This table reports calculated maximum atomic spin moment and density of states near the Fermi level for 11 point defects in crystals that contain boron. The calculations used PBEsol in VASP 6.6.1.

<table>
<tr><th>crystal</th><th>crystal structure</th><th>defect</th><th>max. spin moment of an atom (μB)</th><th>DOS within 0.4 eV of the Fermi level (states/eV per atom)</th></tr>
<tr><td>MnB2</td><td>P6/mmm</td><td>Cu-doped, cell of 24 atoms</td><td>2.334</td><td>0.330</td></tr>
<tr><td>FeNi3B4</td><td>Pm</td><td>O interstitial, cell of 33 atoms</td><td>0.380</td><td>0.411</td></tr>
<tr><td>TaMnB4</td><td>R3m</td><td>B vacancy (site 2 of 4), +1% biaxial strain in the (0001) plane, cell of 23 atoms</td><td>1.359</td><td>0.448</td></tr>
<tr><td>FeNiB2</td><td>I-4m2</td><td>10% Cu</td><td>1.123</td><td>0.553</td></tr>
<tr><td>Mn2AlB2</td><td>Cmmm</td><td>10% C</td><td>0.501</td><td>0.622</td></tr>
<tr><td>Fe3CoB4</td><td>Amm2</td><td>Ni-doped, cell of 24 atoms</td><td>0.867</td><td>0.693</td></tr>
<tr><td>CoNi3B2</td><td>Fmm2</td><td>25% Fe</td><td>1.672</td><td>0.777</td></tr>
<tr><td>EuB6</td><td>Pm-3m</td><td>Sr-doped, cell of 28 atoms</td><td>6.477</td><td>0.804</td></tr>
<tr><td>CoNiB</td><td>Ima2</td><td>O interstitial, cell of 25 atoms</td><td>0.288</td><td>0.854</td></tr>
<tr><td>Fe2B</td><td>I4/mcm</td><td>S-doped, cell of 24 atoms</td><td>1.808</td><td>0.882</td></tr>
<tr><td>Co23B6</td><td>Fm-3m</td><td>Ni-doped, cell of 29 atoms</td><td>1.884</td><td>1.127</td></tr>
</table>

Among the entries, the highest density of states near the Fermi level belongs to Ni-doped Co23B6, at 1.127 states/eV per atom, and the lowest to Cu-doped MnB2, at 0.330 states/eV per atom. The table reveals no consistent connection between density of states near the Fermi level and maximum atomic spin moment. The mean density of states near the Fermi level is 0.467 states/eV per atom among the 3 crystals that contain manganese and 0.763 states/eV per atom among the remainder.